The volume per atom, maximum zone-centre phonon frequency without LO shift, minimum optical phonon frequency and density reported here for 7 crystals of space group P-3m1 are calculated values. I obtained them with PET-OMAD-S, as implemented in UPET, and list them in the table.

```
crystal     volume per atom (Å³)  max. phonon at Γ, no LO shift (cm⁻¹)  min. optical phonon at Γ (cm⁻¹)  density (g/cm³)
CaSn2Sb2                  30.555                                115.93                             49.9              5.7
Cs2AlCuCl6                26.149                                348.30                             18.7              3.6
Al4W5                     15.184                                362.87                             37.2             12.5
SiGe2                     21.734                                393.10                             59.2              4.4
Nb2BiPS4                  19.477                                413.72                             27.0              5.9
ReW2O9                    13.582                               1003.00                            153.5              7.1
W2TeO9                    13.989                               1023.24                            -30.9              6.3
```

As a rule, though not without exception, a crystal with a larger volume per atom has a lower maximum zone-centre phonon frequency without LO shift here. An exception is SiGe2: its volume per atom of 21.734 Å³ is larger than that of Al4W5 (15.184 Å³), but its maximum zone-centre phonon frequency without LO shift is higher, 393.10 cm⁻¹ compared with 362.87 cm⁻¹. The volume per atom ranges from 13.582 Å³ for ReW2O9 to 30.555 Å³ for CaSn2Sb2. Averaged over the 3 crystals that contain tungsten, the volume per atom is 14.252 Å³. For the other crystals the mean is 24.479 Å³. I follow the usual convention of reporting imaginary phonon frequencies as negative values. A structure with such a frequency is not stable in this form.